**Crystals of space group P3m1 that contain phosphorus, with calculated volume per atom, density and formation energy**

Each row holds one of 18 crystals of space group P3m1 that contain phosphorus. The columns give the volume per atom, density and formation energy, calculated with PET-OMat-S in UPET.

| crystal | volume per atom (Å³) | density (g/cm³) | formation energy (eV/atom) |
|---|---|---|---|
| AlSiP | 20.815 | 2.288 | -0.3735 |
| Al6PN5 | 11.884 | 3.061 | -1.1680 |
| ZnSiP2 | 19.575 | 3.296 | -0.1971 |
| BAsPN | 14.286 | 3.798 | 0.2713 |
| AlGa2P2N | 17.625 | 3.806 | -0.3730 |
| Ga5BP6 | 19.283 | 3.913 | -0.2885 |
| B3SbP2 | 13.895 | 4.305 | -0.0015 |
| AlIn2SbP2 | 27.333 | 4.458 | -0.2104 |
| InB2AsP2 | 16.491 | 4.587 | 0.1087 |
| Li3Cu3AsP | 13.821 | 4.766 | -0.3633 |
| Al4In2As5P | 19.999 | 5.142 | -0.1399 |
| Ga4PN3 | 13.718 | 5.324 | -0.3098 |
| CdSnPN | 20.813 | 5.507 | 0.3177 |
| In4B4As3PN4 | 14.969 | 5.645 | -0.0890 |
| B6Sb5P | 17.238 | 5.657 | 0.3300 |
| MnNiPI | 18.623 | 6.052 | -0.1148 |
| InAu2As2P | 25.209 | 7.571 | 0.1069 |
| Ta2CrMoP4 | 14.704 | 8.946 | -0.7234 |

These data show no clear dependence of the volume per atom on the formation energy.